The table below lists the lattice parameter a and band gap of 15 crystals of space group Fm-3m that contain bromine, all calculated with PBE in VASP 6.6.1.

| crystal | a (Å) | band gap (eV) |
|---|---|---|
| Li6Br3N | 9.007 | 2.22 |
| Ag2SeBr6 | 10.218 | 0.94 |
| K2WBr6 | 10.559 | 0.00 |
| Cs2AlCuBr6 | 10.676 | 0.00 |
| K2SeBr6 | 10.690 | 1.67 |
| Cs2CuAsBr6 | 10.825 | 0.23 |
| Cs2GaAgBr6 | 10.974 | 0.00 |
| K2CuBiBr6 | 11.047 | 0.62 |
| K2InAuBr6 | 11.054 | 0.00 |
| Rb2InAuBr6 | 11.102 | 0.00 |
| Cs2InAuBr6 | 11.178 | 0.00 |
| Cs2InAgBr6 | 11.212 | 0.21 |
| Cs2ScTlBr6 | 11.754 | 3.05 |
| Cs2InBiBr6 | 11.970 | 0.90 |
| Cs2TlBiBr6 | 12.095 | 1.75 |

No consistent pattern links the band gap to the lattice parameter a among the crystals listed.